**Films that contain aluminium: electron affinity and band gap**

The following table covers 10 films that contain aluminium and gives their electron affinity and band gap as calculated with r2SCAN in GPAW 26.7.0. The crystal structures come from an earlier relaxation with PBE.

| crystal | crystal structure | film | electron affinity (eV) | band gap (eV) |
|---|---|---|---|---|
| AlAs(110) | zinc blende | 6.1 Å | 5.029 | 0.58 |
| Al2GaAsP2(11-20) | P3m1 | 5.9 Å | 4.997 | 0.68 |
| Al4GaP5(100) | I-4 | 4.4 Å | 5.064 | 0.92 |
| AlGa2In3As3P3(10-10) | P31m | 18.5 Å | 3.936 | 1.07 |
| AlGa2SbAs2(11-20) | P3m1 | 8.3 Å | 3.971 | 1.20 |
| Al2Ga2InAs5(010) | Cm | 8.2 Å | 3.939 | 1.47 |
| AlGaSbP(11-20) | P3m1 | 8.3 Å | 3.835 | 1.47 |
| AlGa2N3(010) | Imm2 | 4.8 Å | 3.966 | 1.63 |
| GaAlP2(11-20) | P3m1 | 3.9 Å | 3.720 | 2.41 |
| RbAlF4(100) | P4/mbm | 10.4 Å | 0.938 | 6.90 |

In general, where the electron affinity is larger, the band gap is smaller. Compare AlGa2N3(010) and AlGa2In3As3P3(10-10). The electron affinity of AlGa2N3(010) is larger, 3.966 eV against 3.936 eV, yet its band gap of 1.63 eV is larger than the 1.07 eV of AlGa2In3As3P3(10-10). At 5.064 eV, the electron affinity of Al4GaP5(100) is the largest in the set. RbAlF4(100) has the smallest, 0.938 eV.